Crystals of space group P31m compared by elastic constant C11, elastic constant C12, estimated Vickers hardness and maximum zone-centre phonon frequency without LO shift

Take 10 crystals of space group P31m. Their elastic constant C11, elastic constant C12, estimated Vickers hardness and maximum zone-centre phonon frequency without LO shift were worked out with PBEsol in the unnamed plane-wave code, and that is what the table shows.

```
crystal      C11 (GPa)  C12 (GPa)  estimated Vickers hardness (GPa)  max. phonon at Γ, no LO shift (cm⁻¹)
Al5GaN6         371.95      134.6                              17.6                                719.20
AlGa3In2N6      290.19      117.5                              12.9                                721.91
Ga6PN5          290.70      107.3                              13.7                                646.54
Ga6AsN5         277.36      102.5                              13.1                                641.29
In6AsN5         178.64       88.1                               6.8                                554.39
Al5InP6         144.38       58.9                               6.3                                443.63
AlGa2In3P6      127.38       50.5                               5.8                                409.32
GaIn5P6         118.52       49.7                               5.2                                347.89
AlGa2In3As6     104.31       42.8                               4.7                                329.71
GaIn5As6         96.48       42.5                               4.1                                239.84
```

Of all the crystals here, the maximum zone-centre phonon frequency without LO shift is highest for AlGa3In2N6 (721.91 cm⁻¹) and lowest for GaIn5As6 (239.84 cm⁻¹). Looking across the table, a higher elastic constant C12 tends to come with a higher maximum zone-centre phonon frequency without LO shift. An exception is Al5GaN6: its elastic constant C12 is higher than that of AlGa3In2N6 (134.6 GPa against 117.5 GPa), yet its maximum zone-centre phonon frequency without LO shift is lower (719.20 cm⁻¹ against 721.91 cm⁻¹). The mean maximum zone-centre phonon frequency without LO shift is 656.67 cm⁻¹ for the 5 crystals that contain nitrogen and 354.08 cm⁻¹ for all the rest.